The minimum direct gap and effective electron mass of 6 crystals that contain oxygen are given in the table below. None of these values is measured: each was calculated with vdW-DF2 in SIESTA 5.4.2. Before these calculations, the structures were relaxed using a different method, PBE+D3(BJ).

| crystal | minimum direct gap (eV) | electron mass (mₑ) |
|---|---|---|
| LiBiO2 (P4mm) | 1.79 | 0.51 |
| AgAsH4O4 (P2/m) | 1.31 | 0.69 |
| YAgH4O4 (P2/m) | 1.81 | 0.43 |
| Bi4BrCl3O4 (Amm2) | 2.50 | 0.39 |
| WMoO4 (P-6m2) | 1.32 | 0.68 |
| AgSbH4O4 (P2/m) | 1.20 | 0.62 |

The minimum direct gap is largest for Bi4BrCl3O4, at 2.50 eV, and smallest for AgSbH4O4, at 1.20 eV. The data suggest that the minimum direct gap tends to decrease as the effective electron mass increases, even if not every crystal follows this. AgAsH4O4 and AgSbH4O4 are a case where the tendency fails, since AgAsH4O4 has the larger effective electron mass (0.69 mₑ compared with 0.62 mₑ) but a minimum direct gap that is larger (1.31 eV compared with 1.20 eV). The 3 crystals that contain hydrogen have a mean minimum direct gap of 1.44 eV, whereas the others have a mean of 1.87 eV.